## Density of states near the Fermi level and net spin moment per atom for crystals of two elements

Calculations with LAK in VASP supplied the density of states near the Fermi level and net spin moment per atom shown here for 11 crystals of two elements. Prior to these calculations, PBEsol was used to relax the structures. Only the formula is needed for the mean atomic mass, so it is not a result of the calculations.

| crystal | structure | DOS within 0.2 eV of the Fermi level (states/eV per atom) | mean atomic mass (u) | net moment per atom (μB) |
|---|---|---|---|---|
| VO2 | rutile | 0.420 | 28 | 0.33 |
| VO2 | P4_2/mnm | 0.427 | 28 | 0.33 |
| V2O3 | R-3c | 0.498 | 30 | 0.00 |
| MnO | rock salt | 0.081 | 35 | 2.50 |
| MoO2 | rutile | 0.184 | 43 | 0.67 |
| Fe4N | Pm-3m | 0.485 | 47 | 2.17 |
| FeCu | R-3m | 0.572 | 60 | 1.41 |
| Co2Mo | cubic Laves | 0.650 | 71 | 1.45 |
| MnMo | R-3m | 1.118 | 75 | 1.26 |
| FePd | P4/mmm | 0.531 | 81 | 1.71 |
| TiAg3 | I4/mmm | 0.499 | 93 | 0.23 |

Crystals with a higher density of states near the Fermi level mostly have a higher mean atomic mass as well, though not without exceptions. For Co2Mo (density of states near the Fermi level 0.650 states/eV per atom, mean atomic mass 71 u) and TiAg3 (density of states near the Fermi level 0.499 states/eV per atom, mean atomic mass 93 u), the tendency fails: the higher density of states near the Fermi level belongs to Co2Mo, yet its mean atomic mass is lower. Mean density of states near the Fermi level: 0.322 states/eV per atom for the 5 crystals that contain oxygen, 0.643 states/eV per atom for the others. Among all entries, MnMo shows the highest density of states near the Fermi level (1.118 states/eV per atom) and MnO the lowest (0.081 states/eV per atom).